# Films with (100) faces and their calculated density of states near the Fermi level and work function

For this numerical experiment the density of states near the Fermi level and work function of 8 films with (100) faces were calculated with WC, using Quantum ESPRESSO, and the results are collected in the following table. The crystal structures were taken from an earlier relaxation with PBEsol.

```
crystal        crystal structure                     film  DOS within 0.2 eV of the Fermi level (states/eV per atom)  work function (eV)
Ta4W(100)                      –   7 Å, Ta at the surface                                                      0.974                 4.1
Hf2Si(100)                     –  10 Å, Hf at the surface                                                      0.708                 3.1
TaMoN(100)                P4/nmm                    7.7 Å                                                      0.667                 4.0
TiPdSi2(100)              Pmn2_1                    5.9 Å                                                      0.661                 4.6
TlCu2Se2(100)             I4/mmm                    7.6 Å                                                      0.532                 5.0
NiGe(100)                   Pnma                   10.6 Å                                                      0.448                 4.7
Pd2SiGe(100)              Pmn2_1                    6.9 Å                                                      0.351                 4.6
SnP(100)                       –  12 Å, Sn at the surface                                                      0.326                 4.7
```

The calculated density of states near the Fermi level reaches its largest value for Ta4W(100), namely 0.974 states/eV per atom, and its smallest for SnP(100), namely 0.326 states/eV per atom. As a rule, though not without exceptions, the crystals with a larger work function are those with a lower density of states near the Fermi level. One pair that departs from this trend is TlCu2Se2(100) and Pd2SiGe(100). Although the work function of TlCu2Se2(100) is larger (5.0 eV compared with 4.6 eV), its density of states near the Fermi level of 0.532 states/eV per atom is higher than the 0.351 states/eV per atom found for Pd2SiGe(100).